Computed values: mean nearest-neighbour distance, density, band gap and formation energy of crystals that contain phosphorus

Below are 6 crystals that contain phosphorus. For each, the mean nearest-neighbour distance, density, band gap and formation energy were calculated. The calculations used revPBE in ABINIT.

```
crystal    structure  mean nearest-neighbour distance (Å)  density (g/cm³)  band gap (eV)  formation energy (eV/atom)
NbP        NiAs type                                 2.55              6.4           0.00                       -0.94
NbP           I4_1md                                 2.55              6.4           0.00                       -1.00
NbP      zinc blende                                 2.43              4.7           0.00                       -0.08
Al2PN            R3m                                 2.04              2.7           0.00                       -0.61
NbP          WC type                                 2.55              6.3           0.00                       -0.99
B2PN             R3m                                 1.70              3.1           0.43                       -0.18
```

Where the density is higher, the mean nearest-neighbour distance is mostly larger too. B2PN is an exception. Its density is higher than that of Al2PN, 3.1 g/cm³ against 2.7 g/cm³. Yet its mean nearest-neighbour distance is smaller, 1.70 Å against 2.04 Å.